Calculated mean nearest-neighbour distance and surface energy of films with (11-20) faces

Below, the mean nearest-neighbour distance and surface energy are listed for 12 films with (11-20) faces. These values were obtained from calculations with PET-OMat-S in UPET 0.3.1.

```
crystal	crystal structure	film	mean nearest-neighbour distance (Å)	surface energy (J/m²)
SnPb4Te5(11-20)	R-3m	4.5 Å	3.0361	0.15
MgZn2HgS4(11-20)	P3m1	3.9 Å	2.3283	0.26
MgPbSe2(11-20)	R-3m	8.1 Å	2.6573	0.29
Mg2SeS(11-20)	P3m1	4.1 Å	2.4175	0.40
Al2Ga2InAs5(11-20)	R3m	4.1 Å	2.4477	0.46
Al6NiRu(11-20)	P-6m2	10.4 Å	2.4706	1.22
ScAlN2(11-20)	P3m1	8.3 Å	1.9102	1.37
AlBN2(11-20)	P3m1	4.3 Å	1.5788	1.39
WN(11-20)	WC type	8.6 Å	2.1401	1.75
CoNi(11-20)	R-3m	7.3 Å	2.3840	2.45
Mo2N(11-20)	R-3m	4.4 Å	1.9774	2.51
SiC(11-20)	NiAs type	7.1 Å	1.9242	2.64
```

Where the surface energy is higher, the mean nearest-neighbour distance is mostly smaller. Against this tendency, Al6NiRu(11-20) has a higher surface energy than MgZn2HgS4(11-20) (1.22 J/m² against 0.26 J/m²) and still a larger mean nearest-neighbour distance (2.4706 Å against 2.3283 Å). Of all crystals listed, SiC(11-20) has the highest surface energy, at 2.64 J/m², and SnPb4Te5(11-20) the lowest, at 0.15 J/m².